The table lists the mean nearest-neighbour distance and surface energy of 18 films with (11-20) faces, calculated with PET-MAD-S 1.6 in UPET.

| crystal | crystal structure | film | mean nearest-neighbour distance (Å) | surface energy (J/m²) |
|---|---|---|---|---|
| MgCdTe2(11-20) | P3m1 | 4.6 Å | 2.74 | 0.3 |
| ZnSiN2(11-20) | R3m | 9.2 Å | 1.75 | 1.2 |
| Sc2TaNbN4(11-20) | P-6m2 | 6.2 Å | 2.08 | 3.0 |
| NbAlMo(11-20) | P3m1 | 4.5 Å | 2.53 | 2.3 |
| Ge3C(11-20) | P3m1 | 7.2 Å | 2.12 | 0.7 |
| LaAlSi2(11-20) | P-3m1 | 8.3 Å | 2.61 | 1.0 |
| WSi2(11-20) | P6_222 | 9.9 Å | 2.53 | 2.1 |
| AlAg(11-20) | R-3m | 5.9 Å | 2.68 | 1.0 |
| GaAlN2(11-20) | R3m | 6.3 Å | 1.84 | 2.2 |
| LiAlS2(11-20) | P3m1 | 11.3 Å | 2.22 | 0.3 |
| SrLa(11-20) | WC type | 11.6 Å | 3.44 | 0.5 |
| Rh(11-20) | hcp | 9.5 Å | 2.61 | 2.6 |
| AlGa2SbAs2(11-20) | P3m1 | 6.3 Å | 2.47 | 0.7 |
| TaWN2(11-20) | P-6m2 | 8.7 Å | 2.12 | 2.3 |
| CoPdO2(11-20) | R-3m | 8.6 Å | 1.89 | 2.0 |
| Re(11-20) | hcp | 9.6 Å | 2.58 | 3.5 |
| AlCu(11-20) | R-3m | 8.2 Å | 2.53 | 1.4 |
| GaInAsN(11-20) | R3m | 3.8 Å | 2.04 | 0.6 |

The data give no clear link between the surface energy and the mean nearest-neighbour distance.